The following table contains the longitudinal speed of sound and Debye temperature of 6 crystals that contain aluminium. These values were obtained by calculation with MACE-MPA-0, run in MACE 0.3.16. Unlike the other columns, the mean atomic mass was taken from the formula rather than calculated.

```
crystal,longitudinal speed of sound (km/s),elastic Debye temperature (K),mean atomic mass (u)
ScZn2Al3O8 (Cm),8.1,625.51,27.5
Al3Ga3In2N8 (P-4),7.4,598.41,39.5
NbAl5Rh4 (P4/mmm),6.4,479.66,63.9
TaAlRu2 (P4/mmm),6.2,458.45,102.5
Nb2AlCo (F-43m),4.9,173.70,67.9
ZnAl3In (P-1),3.9,208.59,52.2
```

The longitudinal speed of sound ranged from 3.9 km/s for ZnAl3In to 8.1 km/s for ScZn2Al3O8. Crystals with a higher longitudinal speed of sound tended to have a higher Debye temperature as well. This tendency did not hold for Nb2AlCo and ZnAl3In. Although Nb2AlCo had the higher longitudinal speed of sound (4.9 km/s against 3.9 km/s), its Debye temperature of 173.70 K was lower than the 208.59 K of ZnAl3In.